The following table gives the Poisson's ratio, band gap, minimum optical phonon frequency and bulk modulus of 14 crystals that contain beryllium, as calculated with PBEsol in the unnamed plane-wave code.

```
crystal,structure,Poisson's ratio,band gap (eV),min. optical phonon at Γ (cm⁻¹),bulk modulus (GPa)
MgBePb2As4,I-4,0.307,0.000,46,52.2
BeCdHgSe3,P3m1,0.354,0.208,21,55.5
ZnBeTe2,I-42d,0.261,1.936,66,55.2
Be2SiSnP4,I-4,0.225,0.760,128,87.0
Be2GeSnAs4,I-4,0.227,0.555,83,70.8
Mg4BeSe5,I-4,0.337,2.648,83,52.7
MgBeSi2As4,I-4,0.271,1.050,85,71.2
BeCd5Se3S3,P3m1,0.365,0.588,23,58.8
BeCu2SiSeS3,Cm,0.306,1.166,99,91.8
Zn3BeSeS3,R3m,0.291,2.354,85,78.9
BeSO4,I-4,0.114,6.999,169,31.9
Be4HgSe4S,Imm2,0.269,1.617,29,75.5
BeTeO4,I-4,0.188,2.780,151,21.7
BeSeO4,I-4,0.164,4.286,167,30.4
```

On the whole, the Poisson's ratio decreased as the minimum optical phonon frequency increased, so that crystals with a higher minimum optical phonon frequency mostly had a lower Poisson's ratio. An exception to this tendency was BeCu2SiSeS3: its minimum optical phonon frequency was higher than that of ZnBeTe2 (99 cm⁻¹ against 66 cm⁻¹), yet its Poisson's ratio was higher (0.306 against 0.261). Mg4BeSe5 and Be4HgSe4S also departed from the tendency: the minimum optical phonon frequency of Mg4BeSe5 was higher (83 cm⁻¹ compared with 29 cm⁻¹), but its Poisson's ratio (0.337) was higher than the Poisson's ratio of Be4HgSe4S (0.269). In the series BeSO4 0.114, BeSeO4 0.164, BeTeO4 0.188, where a single element was replaced by the next one down its group, the Poisson's ratio rose at each step.

Whether all of these crystals could be prepared was not shown by the calculations, and several existed only in theory.